# Young's modulus, Poisson's ratio, mean nearest-neighbour distance and Debye temperature across crystals of 5 elements

The table below lists 15 crystals of 5 elements with their Young's modulus, Poisson's ratio, mean nearest-neighbour distance and Debye temperature, all calculated with PBEsol in the unnamed code.

| crystal | structure | Young's modulus (GPa) | Poisson's ratio | mean nearest-neighbour distance (Å) | elastic Debye temperature (K) |
|---|---|---|---|---|---|
| CaMgAlAgS4 | I-4 | 33 | 0.40 | 2.3738 | 238 |
| Y2ScCu2AgO6 | C2 | 101 | 0.37 | 1.9536 | 364 |
| Cd3HgTeSe2S | Cm | 40 | 0.37 | 2.6024 | 168 |
| CuAg3Ge4P4S4 | R3m | 70 | 0.35 | 2.2642 | 287 |
| MgZnCd2Te2Se2 | P1 | 44 | 0.34 | 2.5625 | 193 |
| CdCu2SiSeS3 | Cm | 79 | 0.34 | 2.2464 | 310 |
| LaTaSiGeO8 | I-4m2 | 197 | 0.33 | 1.7877 | 500 |
| Ga2CuAgTe3Se | P1 | 59 | 0.32 | 2.4983 | 215 |
| Al2GaCd3Sb3Te3 | Cm | 55 | 0.30 | 2.6866 | 210 |
| BaNa4SrCd2Sb4 | Pm | 38 | 0.30 | 3.0918 | 188 |
| Cd2SiGeAsP3 | P1 | 94 | 0.29 | 2.3476 | 332 |
| HfSiGeSnO8 | Cmm2 | 306 | 0.28 | 1.8662 | 629 |
| Al4Ga2Sb3AsP2 | Pm | 90 | 0.26 | 2.4740 | 332 |
| AlGa4InAs3P3 | P1 | 107 | 0.26 | 2.4013 | 359 |
| Ba2Na4SrCaBi4 | C2/m | 45 | 0.22 | 3.2080 | 187 |

There is a general tendency for the mean nearest-neighbour distance to be smaller in crystals whose Debye temperature is higher. An exception appears with AlGa4InAs3P3 and CuAg3Ge4P4S4. The mean nearest-neighbour distance of AlGa4InAs3P3 is larger (2.4013 Å, against 2.2642 Å for CuAg3Ge4P4S4), even though AlGa4InAs3P3 has the higher Debye temperature (359 K, against 287 K). Among these crystals, Ba2Na4SrCaBi4 has the largest mean nearest-neighbour distance, at 3.2080 Å, and LaTaSiGeO8 the smallest mean nearest-neighbour distance, at 1.7877 Å.